Results for point defects in crystals that contain aluminium: maximum gap near the Fermi level and defect formation energy

We calculate the maximum gap near the Fermi level and defect formation energy of 6 point defects in crystals that contain aluminium with r2SCAN in GPAW, and the table below gives the results.

| crystal | crystal structure | defect | max. gap near the Fermi level (eV) | defect formation energy (eV) |
|---|---|---|---|---|
| AlP | Pa-3 | P vacancy, cell of 31 atoms | 0.828 | 2.542 |
| AlInAs2 | R3m | In interstitial, cell of 29 atoms | 0.539 | 3.825 |
| ZnAl4CdO8 | F-43m | O vacancy (next to 3 Al and 1 Zn), cell of 27 atoms | 2.481 | 6.256 |
| Al2O3 | R-3c | Al vacancy, cell of 39 atoms | 6.269 | 12.774 |
| Al4AsP3 | Pm | Al-on-P antisite (site 1 of 3), cell of 32 atoms | 0.850 | 4.676 |
| Al2GaBAs4 | Pm | Ga vacancy, cell of 31 atoms | 0.540 | 3.363 |

The In interstitial in AlInAs2 gives the smallest maximum gap near the Fermi level we find in this table, 0.539 eV, while the Al vacancy in Al2O3 gives the largest maximum gap near the Fermi level, 6.269 eV. In most cases, a higher defect formation energy goes with a larger maximum gap near the Fermi level.

The In interstitial in AlInAs2 and the P vacancy in AlP go against this tendency: the In interstitial in AlInAs2 has the higher defect formation energy (3.825 eV against 2.542 eV), yet its maximum gap near the Fermi level is smaller, 0.539 eV against 0.828 eV. The mean maximum gap near the Fermi level comes to 0.643 eV for the 3 crystals that contain arsenic and to 3.193 eV for the others. Each defect is neutral, and its energy counts atoms exchanged with the pure elements.